Crystals that contain antimony compared by density and volume per atom

For 15 crystals that contain antimony, we calculated the density and volume per atom with rev-vdW-DF2, using VASP 6.6.1. The results are collected in the table that follows. Only the mean atomic mass does not come from the calculations, since it is determined by the formula.

```
crystal	density (g/cm³)	volume per atom (Å³)	mean atomic mass (u)
B2SbN3 (Amm2)	4.795	10.7	31
MnSb2F12 (P-1)	4.212	13.8	35
Al2In2SbN3 (P3m1)	5.568	16.7	56
PtSb2 (Pa-3)	10.499	23.1	146
BiSbS4 (Cm)	5.377	23.6	76
Ga2SbF (P-6m2)	4.668	24.9	70
AlGaSbP (R3m)	4.125	25.1	62
Ga2In2SbP3 (P3m1)	4.773	25.4	73
ScSbSe3 (R3m)	5.273	25.4	81
Cr2SbIBr2 (Pmm2)	5.342	26.5	85
GeBiSb3Se7 (P3m1)	6.222	26.7	100
GeBi2Sb2Se7 (P3m1)	6.578	27.1	107
SbAs3Te4Se2 (Pm)	6.090	27.7	101
ScSnSbTe4 (R3m)	6.008	31.4	114
Ge2Bi3SbTe8 (Cm)	6.918	32.8	137
```

- The volume per atom ranges from 10.7 Å³ for B2SbN3 up to 32.8 Å³ for Ge2Bi3SbTe8.
- Crystals with a higher mean atomic mass tend to have a larger volume per atom as well.
- The tendency does not hold everywhere. Compared with Cr2SbIBr2, PtSb2 has a higher mean atomic mass (146 u against 85 u) but a smaller volume per atom (23.1 Å³ against 26.5 Å³).